The following table contains band gaps for 8 crystals that contain arsenic. The values were calculated with VASP 6.6.1 at the r2SCAN0 level. The calculations were performed on structures previously relaxed at the r2SCAN level. The mean atomic mass is not a result of the calculations but follows directly from the formula.

| crystal | band gap (eV) | mean atomic mass (u) |
|---|---|---|
| KAs4BrO6 (P6/mmm) | 5.348 | 42.9 |
| BaAsH (R3m) | 2.154 | 71.1 |
| ZnSnAs2 (I-42d) | 1.598 | 83.5 |
| In3AsP2 (Cc) | 1.917 | 80.2 |
| GaIn4As5 (I-4) | 1.365 | 90.4 |
| In5Sb2As2P (R3m) | 0.494 | 99.8 |
| ZnSnAs2 (P-4m2) | 1.353 | 83.5 |
| Al4SbAs2P (P-42m) | 2.056 | 51.3 |

The largest band gap in the table is found for KAs4BrO6 (5.348 eV), the smallest for In5Sb2As2P (0.494 eV). The mean atomic mass is mostly lower where the band gap is larger. Against this trend, the mean atomic mass of BaAsH (71.1 u) is higher than that of Al4SbAs2P (51.3 u), even though the band gap of BaAsH (2.154 eV) is larger than that of Al4SbAs2P (2.056 eV). Averaged over the 3 crystals that contain indium, the band gap is 1.259 eV. For the other crystals the average is 2.502 eV.